We calculate the density of states near the Fermi level, mean nearest-neighbour distance and net spin moment per atom of 6 crystals that contain lithium with PBE, using the unnamed plane-wave code, and collect the results in the table below.

```
crystal,DOS within 0.2 eV of the Fermi level (states/eV per atom),mean nearest-neighbour distance (Å),net moment per atom (μB)
LiTiPbH6 (F-43m),0.42,1.933,0.06
Li2VF6 (P-31m),0.65,1.912,0.11
BaLiTiH6 (F-43m),0.70,2.006,0.11
LiNi3C (Pm-3m),0.85,2.033,0.13
LiCo2O4 (P2/m),0.55,1.924,0.14
LiErTa (P6_3/mmc),2.41,2.729,0.83
```

Sort the table by mean nearest-neighbour distance, and the density of states near the Fermi level mostly increases along with it. Compare LiTiPbH6 and Li2VF6: the mean nearest-neighbour distance is 1.933 Å for LiTiPbH6 and 1.912 Å for Li2VF6, while the density of states near the Fermi level is 0.42 states/eV per atom and 0.65 states/eV per atom. So LiTiPbH6 has the larger mean nearest-neighbour distance but a lower density of states near the Fermi level. LiErTa has the highest density of states near the Fermi level in the table, 2.41 states/eV per atom, and LiTiPbH6 has the lowest, 0.42 states/eV per atom.